Density and Poisson's ratio for a set of crystals that contain tantalum

The table below lists the density and Poisson's ratio of 7 crystals that contain tantalum, all calculated with SevenNet-0 in SevenNet.

| crystal | density (g/cm³) | Poisson's ratio |
|---|---|---|
| TaPd (R-3m) | 14.3 | 0.425 |
| TaWMoAs3 (P3m1) | 11.3 | 0.369 |
| TaNb4Ru5 (C2/m) | 10.8 | 0.470 |
| HfTaRu2O8 (C2/m) | 8.2 | 0.365 |
| ScTaO4 (Pc) | 7.2 | 0.266 |
| TaNbIn2O8 (P2) | 6.9 | 0.342 |
| ZrTiTaNiSi4 (Pm) | 6.5 | 0.352 |

As a rule, though not always, a crystal with a higher density also has a higher Poisson's ratio. ScTaO4 and ZrTiTaNiSi4 show that the rule can fail. The density is higher for ScTaO4 (7.2 g/cm³) than for ZrTiTaNiSi4 (6.5 g/cm³), whereas the Poisson's ratio is lower for ScTaO4 (0.266) than for ZrTiTaNiSi4 (0.352). The 3 crystals that contain oxygen have a mean Poisson's ratio of 0.324, compared with 0.404 for the rest. The highest Poisson's ratio in the table belongs to TaNb4Ru5 (0.470), the lowest to ScTaO4 (0.266).